# Calculated change in volume per atom and distance to the site's neighbours for point defects in crystals that contain tellurium

This table holds calculated values of change in volume per atom and distance to the site's neighbours for 11 point defects in crystals that contain tellurium. The calculations used PBE and were run in VASP.

| crystal | crystal structure | defect | change in volume (%) | mean distance to neighbours (Å) |
|---|---|---|---|---|
| SbAs2Te3 | P3m1 | I-doped, cell of 36 atoms | 1.27 | 3.24 |
| GeTe | R3m | 25% Sb | 5.56 | 3.09 |
| ZnHgTeS | R3m | Cl-doped, cell of 32 atoms | 2.57 | 3.02 |
| CdTe | wurtzite | 12.5% Bi, −3% biaxial strain in the (0001) plane | 1.33 | 2.87 |
| ZnCd2Te3 | P3m1 | Mg-doped, cell of 24 atoms | 1.19 | 2.84 |
| Mg3PbTe2Se2 | R3m | Cu-doped, cell of 32 atoms | -1.07 | 2.82 |
| ZnTe | zinc blende | Mg-doped, cell of 32 atoms | 1.04 | 2.78 |
| Be3Cd2TeS4 | R3m | Cl-doped, cell of 30 atoms | 2.42 | 2.66 |
| TeS3 | Im-3m | Se-doped, cell of 32 atoms | -1.11 | 2.64 |
| Ga7Te10 | R32 | Si-doped, cell of 34 atoms | 0.05 | 2.59 |
| PdTeSe | P3m1 | P-doped, cell of 27 atoms | -0.94 | 2.46 |

- The distance to the site's neighbours spans from 2.46 Å for P-doped PdTeSe to 3.24 Å for I-doped SbAs2Te3.
- The table shows a tendency for the change in volume per atom to rise along with the distance to the site's neighbours.
- Mg-doped ZnCd2Te3 and Cl-doped Be3Cd2TeS4 go against this tendency. Mg-doped ZnCd2Te3 has the larger distance to the site's neighbours (2.84 Å against 2.66 Å), yet its change in volume per atom, 1.19 %, is smaller than that of Cl-doped Be3Cd2TeS4, 2.42 %.
- For Cl-doped Be3Cd2TeS4 the distance to the site's neighbours is 2.66 Å and the change in volume per atom 2.42 %. For Se-doped TeS3 the values are 2.64 Å and -1.11 %, close in the first and clearly different in the second.